Maximum gap near the Fermi level and maximum atomic spin moment of point defects in crystals that contain niobium

The table lists maximum gap near the Fermi level and maximum atomic spin moment for 8 point defects in crystals that contain niobium. All values were calculated with r2SCAN in the unnamed plane-wave code.

| crystal | crystal structure | defect | max. gap near the Fermi level (eV) | max. spin moment of an atom (μB) |
|---|---|---|---|---|
| Ba3Nb2O8 | R-3m | Sn-doped, cell of 26 atoms | 4.16 | 0.281 |
| NbGaO4 | C2/m | 25% Zn | 3.49 | 0.258 |
| K3NbO8 | I-42m | 16.7% Ca | 2.87 | 0.257 |
| Nb2O5 | C2/c | H-doped, cell of 28 atoms | 2.68 | 0.296 |
| Ca2Nb2O7 | Fd-3m | Na-doped, cell of 44 atoms | 2.09 | 0.418 |
| LaNbO4 | I4_1/a | Ru-doped, cell of 48 atoms | 1.52 | 0.518 |
| Nb2Cu3O8 | P-1 | N-doped, cell of 26 atoms | 1.19 | 0.679 |
| KNbO3 | Amm2 | N-doped, cell of 40 atoms | 0.97 | 0.672 |

Crystals with a larger maximum atomic spin moment tend to have a smaller maximum gap near the Fermi level. Exceptions exist. Take Sn-doped Ba3Nb2O8: its maximum atomic spin moment, 0.281 μB, is larger than that of K3NbO8 with 16.7% Ca, 0.257 μB. Yet its maximum gap near the Fermi level, 4.16 eV, is larger than that of K3NbO8 with 16.7% Ca, 2.87 eV.